## Crystals with the half-Heusler structure: Debye temperature, linear thermal expansion coefficient at 300 K and longitudinal speed of sound

This table contains calculated Debye temperature, linear thermal expansion coefficient at 300 K and longitudinal speed of sound for 19 crystals with the half-Heusler structure. Method: PET-OMAD-S. Program: UPET.

| crystal | elastic Debye temperature (K) | linear thermal expansion at 300 K (×10⁻⁶/K) | longitudinal speed of sound (km/s) |
|---|---|---|---|
| HfPdSn | 266.86 | 7.77 | 4.35 |
| CaMgGe | 335.80 | 15.02 | 5.20 |
| CaAuBi | 194.17 | 17.10 | 3.16 |
| ScCuSn | 352.90 | 13.28 | 4.87 |
| ScPdSb | 298.22 | 10.01 | 4.69 |
| MgCuSb | 305.98 | 17.56 | 4.44 |
| NbFeSb | 368.13 | 8.91 | 5.32 |
| LiZnAs | 376.04 | 17.27 | 4.84 |
| InNiSb | 230.37 | 15.10 | 3.94 |
| MgCuSn | 307.00 | 17.40 | 4.44 |
| NbFeAs | 421.92 | 6.74 | 5.86 |
| YPtBi | 229.78 | 11.48 | 3.68 |
| LiMgSb | 301.72 | 16.26 | 4.44 |
| LiZnN | 664.43 | 13.89 | 7.01 |
| KNaSe | 176.54 | 34.82 | 3.45 |
| YPtSb | 270.86 | 9.22 | 4.25 |
| MgAuSb | 194.86 | 18.50 | 3.45 |
| TiNiSb | 319.39 | 12.37 | 4.99 |
| MgNiSb | 347.69 | 13.76 | 4.92 |

The table shows a tendency for the longitudinal speed of sound to be higher in crystals whose Debye temperature is higher. An exception is LiZnAs: its Debye temperature is higher than that of CaMgGe (376.04 K against 335.80 K), but its longitudinal speed of sound is lower (4.84 km/s against 5.20 km/s). Among the 3 crystals that contain lithium, the longitudinal speed of sound averages 5.43 km/s. The other crystals average 4.44 km/s. Across the table, the longitudinal speed of sound ranges from 3.16 km/s for CaAuBi to 7.01 km/s for LiZnN.